## Calculated density, lattice parameter c and volume per atom for crystals of space group Pmn2_1

Below are density, lattice parameter c and volume per atom for 7 crystals of space group Pmn2_1. All numbers come from HISS calculations run in the unnamed plane-wave code.

| crystal | density (g/cm³) | c (Å) | volume per atom (Å³) |
|---|---|---|---|
| TiVO4 | 4.147 | 4.7461 | 10.9 |
| VSnO4 | 5.448 | 4.8530 | 11.9 |
| NbVO4 | 4.695 | 4.8944 | 12.3 |
| GdYSc2O6 | 5.848 | 5.4368 | 12.3 |
| PdPtSi2 | 10.159 | 5.9849 | 14.6 |
| IrGeP | 10.570 | 6.0633 | 15.5 |
| FeAg2GeSe4 | 5.448 | 6.8339 | 25.1 |

In general, volume per atom and lattice parameter c go up together here, with a few departures. Mean lattice parameter c: 4.9826 Å for the 4 crystals that contain oxygen, 6.2940 Å for all others. The lattice parameter c ranges from 4.7461 Å for TiVO4 to 6.8339 Å for FeAg2GeSe4.